Calculated values: gap between filled and empty levels and defect formation energy of point defects in crystals that contain hydrogen

For 18 point defects in crystals that contain hydrogen, the gap between filled and empty levels and defect formation energy given below were calculated with PBEsol using GPAW.

| crystal | crystal structure | defect | gap between filled and empty levels (eV) | defect formation energy (eV) |
|---|---|---|---|---|
| CsHF2 | I4/mcm | Cs vacancy, cell of 31 atoms | 0.00 | 6.6 |
| Mg3H2Cl4 | I4/mmm | Mg vacancy (6-fold site), cell of 35 atoms | 1.63 | 5.5 |
| SrLiTiH6 | F-43m | Ti vacancy, cell of 35 atoms | 0.28 | 4.5 |
| SrAlGeH | P3m1 | Sr vacancy, cell of 35 atoms | 0.00 | 4.4 |
| BaHCl | P4/nmm | Cl vacancy, cell of 23 atoms | 0.51 | 4.4 |
| Ca2AsH | P4/mmm | As vacancy, cell of 31 atoms | 0.00 | 3.6 |
| CsPH2O4 | P2_1/m | O vacancy (site 1 of 3), cell of 31 atoms | 5.41 | 3.5 |
| K3ZnH5 | I4/mcm | Zn vacancy, cell of 35 atoms | 0.65 | 3.2 |
| NaHO | P2_1/m | H vacancy, cell of 23 atoms | 0.15 | 3.0 |
| NaH | rock salt | Na vacancy, cell of 53 atoms | 0.00 | 2.7 |
| RbH | rock salt | Rb vacancy, cell of 31 atoms | 0.00 | 2.5 |
| AlSnHN2 | P-6m2 | Sn-on-Al antisite, cell of 30 atoms | 0.00 | 2.5 |
| AlH3 | Pnnm | H vacancy (site 2 of 4), cell of 47 atoms | 0.60 | 1.4 |
| Li2PdH4 | I4/mmm | H interstitial, cell of 29 atoms | 0.00 | 0.9 |
| LiAlH4 | Cmm2 | H vacancy (site 1 of 2), +0.75% biaxial strain in the (110) plane, cell of 47 atoms | 0.22 | 0.8 |
| LiHS | Ama2 | Li interstitial, cell of 49 atoms | 0.00 | 0.8 |
| Sr2H2BrCl | P4mm | Br-on-Cl antisite, cell of 24 atoms | 3.56 | 0.4 |
| AgH | wurtzite | H vacancy, cell of 35 atoms | 0.00 | 0.2 |

The Cs vacancy in CsHF2 shows the highest defect formation energy in the table (6.6 eV), while the H vacancy in AgH shows the lowest defect formation energy (0.2 eV). In these crystals, the gap between filled and empty levels and the defect formation energy do not appear to be related in any clear way.

Each defect is neutral, and its energy is calculated for atoms exchanged with the pure elements.